Table of mean nearest-neighbour distance and ionisation energy for sheets that contain bismuth

The table lists the mean nearest-neighbour distance and ionisation energy of 13 sheets that contain bismuth, calculated with r2SCAN+D3(BJ) in VASP 6.6.1.

```
crystal,form,mean nearest-neighbour distance (Å),ionisation energy (eV)
MnBi2Te4,2 layers,2.9863,4.96
AgBiCl2O,single layer,2.4211,4.97
Bi2S2O,2 layers,2.4942,5.09
BiSb5Te9,single layer,3.0247,5.14
Bi2Te3,3 layers,3.0975,5.20
SrBiS2F,single layer,2.5477,5.27
BiSbTeSe2,2 layers,2.8981,5.59
BiSbS2I2,2 layers,2.7432,5.88
Bi2TeSe2,single layer,2.9390,6.16
BiSbI6,2 layers,3.0413,6.35
BiBr3,2 layers,2.8769,7.38
Bi2BrClO2,single layer,2.5842,7.59
BiClO,2 layers,2.5611,7.73
```

Across this table, the ionisation energy gives no clear guide to the mean nearest-neighbour distance. Averaged over the 3 crystals that contain chlorine, the ionisation energy is 6.76 eV, against 5.70 eV for the rest. The ionisation energy ranges from 4.96 eV for MnBi2Te4 to 7.73 eV for BiClO.